The table lists the mean nearest-neighbour distance, minimum optical phonon frequency and electronic permittivity of 8 crystals of space group Pbcn, calculated with PBEsol in VASP 6.6.1.

| crystal | mean nearest-neighbour distance (Å) | min. optical phonon at Γ (cm⁻¹) | electronic relative permittivity |
|---|---|---|---|
| TiO2 | 1.871 | 147 | 7.5 |
| ZrO2 | 2.076 | 90 | 5.2 |
| TaAlO4 | 1.891 | 88 | 4.9 |
| HfO2 | 2.028 | 103 | 4.7 |
| GeO2 | 1.875 | 188 | 4.5 |
| MgH2 | 1.902 | 178 | 4.2 |
| SiO2 | 1.771 | 344 | 3.5 |
| Al2O3 | 1.865 | 204 | 3.4 |

- On the whole, the minimum optical phonon frequency tends to be lower where the electronic permittivity is higher.
- TiO2 and TaAlO4 run against this trend. The electronic permittivity of TiO2 is higher (7.5 versus 4.9), while its minimum optical phonon frequency is higher (147 cm⁻¹ versus 88 cm⁻¹).
- The electronic permittivity ranges from 3.4 for Al2O3 to 7.5 for TiO2.